Density and volume per atom in elemental crystals, computed values

Calculated values only: density and volume per atom of 13 elemental crystals, obtained with VASP at the PBE+D3(BJ) level.

```
crystal  structure  density (g/cm³)  volume per atom (Å³)
Sr             fcc              2.8                 51.93
Sr        I4_1/amd              2.8                 51.84
Na             hcp              1.1                 34.13
Na             bcc              1.1                 33.93
Te            Fmmm              6.4                 32.95
In        P6_3/mmc              7.3                 26.11
Zr             bcc              7.0                 21.72
Hf          P6/mmm             13.8                 21.54
Cl             hcp              2.7                 21.52
N         P4_2/mnm              1.1                 20.95
Ge            Cmmm              6.5                 18.59
Li             fcc              0.6                 18.07
Cr             bcc              7.7                 11.21
```

The density ranges from 0.6 g/cm³ for Li to 13.8 g/cm³ for Hf. Here the volume per atom gives no useful hint about the density. To get density, divide the mean atomic mass (u) by the volume per atom (Å³) and multiply by 1.6605. The result is in g/cm³. For Hf the volume per atom is 21.54 Å³ and for Cl it is 21.52 Å³, nearly equal. The density, however, is 13.8 g/cm³ for Hf and 2.7 g/cm³ for Cl.